The following table gives the minimum optical phonon frequency and maximum zone-centre phonon frequency without LO shift for 11 crystals that contain nitrogen. The values are results of PET-OMat-S calculations run in UPET.

```
crystal,structure,min. optical phonon at Γ (cm⁻¹),"max. phonon at Γ, no LO shift (cm⁻¹)"
ScAlBN3,P-3m1,-392,1066.00
Al3Ga3As2N4,Cm,48,588.62
In5Sb3N2,R3m,21,486.35
Zr4NbN5,Immm,102,505.45
TiVWN3,Imm2,-177,591.91
ZrNbN2,P-6m2,160,632.02
MgGeN2,P3m1,144,787.64
Al3PN2,I-4m2,197,618.42
AlGa5As2N4,Cm,69,629.14
Mn3Ga2Co3N2,Pmmm,75,687.53
HfCrN2,Pmm2,195,614.51
```

Of all crystals listed, ScAlBN3 shows the highest maximum zone-centre phonon frequency without LO shift (1066.00 cm⁻¹). At the other end of the range stands In5Sb3N2, with 486.35 cm⁻¹. Knowledge of the minimum optical phonon frequency of a crystal in this table gives little indication of its maximum zone-centre phonon frequency without LO shift. It should be understood that the negative values in the phonon table stand for imaginary frequencies, and that these indicate an instability of the structure in this form.